Below are the maximum gap near the Fermi level and maximum atomic spin moment of 18 point defects in crystals that contain silicon. The calculations used PBEsol as implemented in VASP.

| crystal | crystal structure | defect | max. gap near the Fermi level (eV) | max. spin moment of an atom (μB) |
|---|---|---|---|---|
| SiC | P6_3mc | Mn-doped, cell of 32 atoms | 0.609 | 2.62 |
| TiSiC2 | P3m1 | N-doped, cell of 36 atoms | 0.635 | 0.11 |
| HfSi2SnO8 | I-4m2 | Bi-doped, cell of 36 atoms | 0.915 | 0.25 |
| SiGe3O8 | C2 | 12.5% Cl | 1.464 | 0.33 |
| SiGeO4 | Pmn2_1 | 12.5% N | 1.512 | 0.56 |
| SnSiO4 | P2 | 4.17% N | 1.556 | 0.49 |
| Al2Ga2SiO8 | Cm | 12.5% N | 1.703 | 0.53 |
| ZrHfSi2O8 | C2/m | Si vacancy, cell of 35 atoms | 1.947 | 1.21 |
| Hf3Si3N8 | C2 | In-doped, cell of 28 atoms | 2.040 | 0.15 |
| TiSiO4 | C2 | 12.5% N | 2.497 | 0.52 |
| ScNbSi2O8 | I-4m2 | Nb-on-Si antisite (site 1 of 2), cell of 36 atoms | 2.792 | 0.24 |
| Si2GeN4 | P2_1/m | Si vacancy (site 2 of 2), cell of 41 atoms | 2.887 | 0.71 |
| Zn2SiO4 | I-42d | Zn vacancy, cell of 27 atoms | 2.891 | 0.20 |
| Li2TiSiO5 | P4/nmm | Li-on-Ti antisite, cell of 36 atoms | 3.014 | 0.98 |
| Y2Si2O7 | P2_1/m | H-doped, cell of 44 atoms | 3.362 | 0.13 |
| Si3Bi4O12 | I-43d | Si vacancy, cell of 37 atoms | 3.437 | 0.56 |
| Si3GeO8 | P-4 | Ga-doped, cell of 24 atoms | 4.240 | 0.37 |
| Mg4TiSiO8 | P3m1 | 4.17% F | 4.385 | 0.59 |

Knowing the maximum gap near the Fermi level of a crystal in this table tells little about its maximum atomic spin moment. The maximum atomic spin moment is largest for Mn-doped SiC, at 2.62 μB, and smallest for N-doped TiSiC2, at 0.11 μB.